**Calculated values of maximum gap near the Fermi level, change in volume per atom and maximum atomic spin moment for point defects in crystals that contain cadmium**

The following table gives the maximum gap near the Fermi level, change in volume per atom and maximum atomic spin moment for 10 point defects in crystals that contain cadmium. These values come from r2SCAN calculations carried out in the unnamed plane-wave code.

```json
[
  {"crystal": "BeCd3S4", "crystal structure": "P-43m", "defect": "Bi-doped, cell of 32 atoms", "max. gap near the Fermi level (eV)": 0.829, "change in volume (%)": 2.905, "max. spin moment of an atom (μB)": 0.198},
  {"crystal": "CdGeP2", "crystal structure": "I-42d", "defect": "Si-doped, cell of 32 atoms", "max. gap near the Fermi level (eV)": 0.749, "change in volume (%)": 0.558, "max. spin moment of an atom (μB)": 0.243},
  {"crystal": "MgCd2Se3", "crystal structure": "Cmc2_1", "defect": "Sb-doped, cell of 24 atoms", "max. gap near the Fermi level (eV)": 0.394, "change in volume (%)": 2.584, "max. spin moment of an atom (μB)": 0.298},
  {"crystal": "Mg2CdSe3", "crystal structure": "Cc", "defect": "As-doped, cell of 36 atoms", "max. gap near the Fermi level (eV)": 1.480, "change in volume (%)": 0.263, "max. spin moment of an atom (μB)": 0.421},
  {"crystal": "Ga4CdO7", "crystal structure": "C2/c", "defect": "Hg-doped, cell of 24 atoms", "max. gap near the Fermi level (eV)": 1.640, "change in volume (%)": 2.380, "max. spin moment of an atom (μB)": 0.483},
  {"crystal": "CdS", "crystal structure": "zinc blende", "defect": "Ir-doped, cell of 32 atoms", "max. gap near the Fermi level (eV)": 0.630, "change in volume (%)": -1.386, "max. spin moment of an atom (μB)": 1.589},
  {"crystal": "CdCuAgSiTe4", "crystal structure": "I-4", "defect": "V-doped, cell of 40 atoms", "max. gap near the Fermi level (eV)": 0.530, "change in volume (%)": 0.282, "max. spin moment of an atom (μB)": 1.718},
  {"crystal": "CdTe", "crystal structure": "zinc blende", "defect": "25% Nb", "max. gap near the Fermi level (eV)": 0.616, "change in volume (%)": 0.000, "max. spin moment of an atom (μB)": 2.000},
  {"crystal": "CdSiP2", "crystal structure": "I-42d", "defect": "Fe-doped, cell of 40 atoms", "max. gap near the Fermi level (eV)": 0.770, "change in volume (%)": -1.197, "max. spin moment of an atom (μB)": 3.288},
  {"crystal": "MnCdSe2", "crystal structure": "Cm", "defect": "P-doped, cell of 32 atoms", "max. gap near the Fermi level (eV)": 1.144, "change in volume (%)": -1.153, "max. spin moment of an atom (μB)": 4.295}
]
```

The change in volume per atom spans from −1.386 % for Ir-doped CdS to 2.905 % for Bi-doped BeCd3S4. Where the maximum atomic spin moment is larger, the change in volume per atom is usually smaller. CdTe with 25% Nb departs from this trend. Its maximum atomic spin moment is larger than that of Ir-doped CdS (2.000 μB against 1.589 μB), yet its change in volume per atom is larger (0.000 % against −1.386 %).